Data set on mercury-doped crystals: density of states near the Fermi level and substitution energy

In the table, 18 mercury-doped crystals are listed together with their density of states near the Fermi level and substitution energy, obtained from r2SCAN calculations performed in VASP 6.6.1.

```
crystal      crystal structure                      defect  DOS within 0.4 eV of the Fermi level (states/eV per atom)  substitution energy (eV)
AlFe3                    Fm-3m  Hg-doped, cell of 32 atoms                                                       0.75                       2.3
CdO                  rock salt  Hg-doped, cell of 32 atoms                                                       0.16                       2.1
TaAl3                   I4/mmm  Hg-doped, cell of 36 atoms                                                       0.19                       1.6
MnAlGe                  P4/nmm  Hg-doped, cell of 24 atoms                                                       0.41                       1.5
TiAl6Mo                 P4/mmm  Hg-doped, cell of 32 atoms                                                       0.30                       1.3
Al4NiCu                   P3m1  Hg-doped, cell of 24 atoms                                                       0.35                       1.3
Li8AlGa3Rh4              P-43m  Hg-doped, cell of 32 atoms                                                       0.31                       1.0
AgInTe2                   R-3m  Hg-doped, cell of 28 atoms                                                       0.45                       1.0
In2Pt             antifluorite  Hg-doped, cell of 24 atoms                                                       0.39                       0.9
Ba3Zn2Au2P4              P-3m1  Hg-doped, cell of 44 atoms                                                       0.14                       0.7
ScGaInSb3                 I4mm  Hg-doped, cell of 30 atoms                                                       0.43                       0.6
Nb3In                    Pm-3n  Hg-doped, cell of 32 atoms                                                       1.23                       0.6
Cu3PTe4                  I-42m  Hg-doped, cell of 32 atoms                                                       0.26                       0.4
Sr2InPd2                  C2/c  Hg-doped, cell of 30 atoms                                                       0.43                       0.4
La2MgZn3Al4              P-4m2  Hg-doped, cell of 30 atoms                                                       0.33                       0.3
InSb                      Cmcm  Hg-doped, cell of 24 atoms                                                       0.37                       0.3
InAuSb2                   P3m1  Hg-doped, cell of 36 atoms                                                       0.55                       0.0
BaMg2Tl                Heusler  Hg-doped, cell of 32 atoms                                                       0.37                      -0.1
```

Within this set, the substitution energy cannot be inferred from the density of states near the Fermi level in any clear way. The mean density of states near the Fermi level is 0.55 states/eV per atom among the 7 crystals that contain indium and 0.32 states/eV per atom among those that do not. Of the crystals listed, Hg-doped Nb3In has the highest density of states near the Fermi level, 1.23 states/eV per atom, and Hg-doped Ba3Zn2Au2P4 has the lowest density of states near the Fermi level, 0.14 states/eV per atom.